## Computed Poisson's ratio, mean nearest-neighbour distance, elastic constant C12 and longitudinal speed of sound across a set of crystals that contain antimony

The table below lists the Poisson's ratio, mean nearest-neighbour distance, elastic constant C12 and longitudinal speed of sound of 8 crystals that contain antimony, all calculated with PET-OMat-S in UPET.

| crystal | Poisson's ratio | mean nearest-neighbour distance (Å) | C12 (GPa) | longitudinal speed of sound (km/s) |
|---|---|---|---|---|
| InPd2Sb (P4/mmm) | 0.44 | 2.908 | 87.2 | 3.5 |
| NiAgSb2 (P-3m1) | 0.34 | 2.679 | 63.3 | 3.8 |
| FeNi6Sb (P4/mmm) | 0.32 | 2.509 | 132.8 | 5.5 |
| LiMn2NiSb2 (R3m) | 0.31 | 2.567 | 52.4 | 4.1 |
| In5SbAs4 (I-4m2) | 0.28 | 2.707 | 20.5 | 3.8 |
| GaInSb2 (P-4m2) | 0.27 | 2.754 | 16.4 | 3.5 |
| SrTiNi2Sb2 (R3m) | 0.26 | 2.563 | 46.9 | 4.5 |
| Al2Ga2SbAs3 (R3m) | 0.24 | 2.524 | 32.2 | 4.8 |

With 2.908 Å, InPd2Sb shows the largest mean nearest-neighbour distance in the table, while the smallest mean nearest-neighbour distance, 2.509 Å, belongs to FeNi6Sb. There is a general tendency for the mean nearest-neighbour distance to be smaller where the longitudinal speed of sound is higher.